Listed here are 10 point defects in crystals that contain germanium with their maximum shift of a host atom and defect formation energy. I obtained every value from MACE-MPA-0 calculations run in MACE.

| crystal | crystal structure | defect | max. shift of a host atom (Å) | defect formation energy (eV) |
|---|---|---|---|---|
| Si2Ge3SnN8 | Pm | N-on-Ge antisite (site 2 of 3), cell of 28 atoms | 0.474 | 7.33 |
| YTiGe | P4/nmm | Y interstitial, cell of 25 atoms | 0.357 | 4.08 |
| SiGe15 | Pm | Ge vacancy (site 15 of 15), cell of 31 atoms | 0.332 | 1.91 |
| Si3Ge3Sn | Imm2 | Sn vacancy (next to 2 Ge and 2 Si), cell of 27 atoms | 0.454 | 1.89 |
| Ge2Sn4Te3Se3 | Pm | Se vacancy (site 1 of 3), cell of 23 atoms | 1.621 | 1.75 |
| Ge2Sn4Te5Se | P3m1 | Ge-on-Te antisite (site 1 of 5), cell of 36 atoms | 0.312 | 1.28 |
| Ge3Sn3N8 | R-3m | Li interstitial, cell of 29 atoms | 0.233 | 0.63 |
| Si5Ge5Sn2 | P3m1 | Si-on-Ge antisite (site 2 of 5), cell of 36 atoms | 0.058 | 0.14 |
| Li2Ga2SiGe | P-4m2 | Ga-on-Si antisite, cell of 24 atoms | 0.042 | -0.30 |
| Si3GeO8 | P2/m | Si-on-Ge antisite, cell of 48 atoms | 0.089 | -3.11 |

- Of all entries, the N-on-Ge antisite in Si2Ge3SnN8 shows the highest defect formation energy (7.33 eV) and the Si-on-Ge antisite in Si3GeO8 the lowest (-3.11 eV).
- I see a general tendency for maximum shift of a host atom and defect formation energy to increase together.
- The tendency does not hold for the Se vacancy in Ge2Sn4Te3Se3 and the Y interstitial in YTiGe. Although the Se vacancy in Ge2Sn4Te3Se3 has the larger maximum shift of a host atom, 1.621 Å compared with 0.357 Å, its defect formation energy of 1.75 eV is lower than the 4.08 eV of the Y interstitial in YTiGe.